Calculated volume per atom and density of elemental crystals

We calculated the volume per atom and density for 8 elemental crystals with optB86b-vdW in VASP 6.6.1. The results are given in the table.

| crystal | structure | volume per atom (Å³) | density (g/cm³) |
|---|---|---|---|
| Er | bcc | 34.4 | 8.07 |
| Te | R-3m | 32.3 | 6.55 |
| Ge | diamond | 23.3 | 5.18 |
| Mg | hcp | 22.7 | 1.78 |
| Au | fcc | 17.5 | 18.69 |
| Si | P6/mmm | 15.1 | 3.08 |
| Os | hcp | 14.2 | 22.28 |
| C | P6_3/mmc | 5.7 | 3.50 |

At one end of the range stood Er, with a volume per atom of 34.4 Å³, the largest volume per atom in the table. At the other end stood C, with 5.7 Å³. We found no clear connection between density and volume per atom among these crystals. Mean atomic mass divided by volume per atom gives the density of a crystal. Taking the mass in u and the volume in Å³, a factor of 1.6605 converts the result to g/cm³.